**The change in volume per atom and distance to the site's neighbours of point defects in crystals that contain gallium**

The following table gathers calculated change in volume per atom and distance to the site's neighbours for 8 point defects in crystals that contain gallium. The calculations were performed in SevenNet 0.13.0 at the SevenNet-l3i5+D3(BJ) level.

```
crystal      crystal structure                      defect  change in volume (%)  mean distance to neighbours (Å)
Ga3InTe2Se2               P3m1                    12.5% As                -0.634                            2.453
Ga3InSe2S2                P3m1  Si-doped, cell of 32 atoms                -1.318                            2.396
GaP                zinc blende                      25% Si                -2.146                            2.257
Ga3InP4                  P-43m                      25% Si                 2.381                            2.455
GaAlN2                      Cm   B-doped, cell of 36 atoms                -3.231                            1.667
ScGaN2                   P-4m2                     6.25% O                 0.340                            2.101
Ga8Se5S3                    Cm  Cl-doped, cell of 32 atoms                 0.804                            2.555
Ga4Se3S                   P3m1                      25% Si                -3.129                            2.425
```

The distance to the site's neighbours and the change in volume per atom broadly rise together: where the one is larger, the other is usually larger as well. Compare Ga4Se3S with 25% Si with ScGaN2 with 6.25% O. With 2.425 Å against 2.101 Å, Ga4Se3S with 25% Si has a larger distance to the site's neighbours, yet its change in volume per atom of -3.129 % is smaller than the 0.340 % of ScGaN2 with 6.25% O.